The table below lists the elastic constant C11, longitudinal speed of sound, elastic constant C13 and elastic constant C33 of 9 crystals that contain cobalt, all of which were calculated with MEAM in LAMMPS 22 Jul 2025.

| crystal | structure | C11 (GPa) | longitudinal speed of sound (km/s) | C13 (GPa) | C33 (GPa) |
|---|---|---|---|---|---|
| FeCo2Ni2 | I4/mmm | 349.9 | 6.2 | 207.64 | 303 |
| CoPt | WC type | 373.2 | 4.7 | 175.27 | 348 |
| CoCu | NiAs type | 296.1 | 5.7 | 147.86 | 286 |
| Mn2Co3Ni3 | P-4m2 | 251.4 | 5.7 | 147.55 | 250 |
| FeCo8Ni3 | P-31m | 333.9 | 6.1 | 140.58 | 347 |
| Co2Ni | CdI2 type | 338.8 | 6.1 | 139.30 | 336 |
| Co5Pd3 | P-6m2 | 325.9 | 5.5 | 138.89 | 332 |
| Fe3Co2Ni | P-3m1 | 345.3 | 5.9 | 107.95 | 404 |
| MnCo3 | R-3m | 308.3 | 5.4 | 107.28 | 359 |

Within the table, FeCo2Ni2 has the highest longitudinal speed of sound, at 6.2 km/s, while CoPt has the lowest, at 4.7 km/s. The values of elastic constant C33 give no useful indication of the longitudinal speed of sound within this set of crystals. For the 5 crystals that contain nickel, the mean longitudinal speed of sound is 6.0 km/s, and for all other crystals in the table it is 5.3 km/s.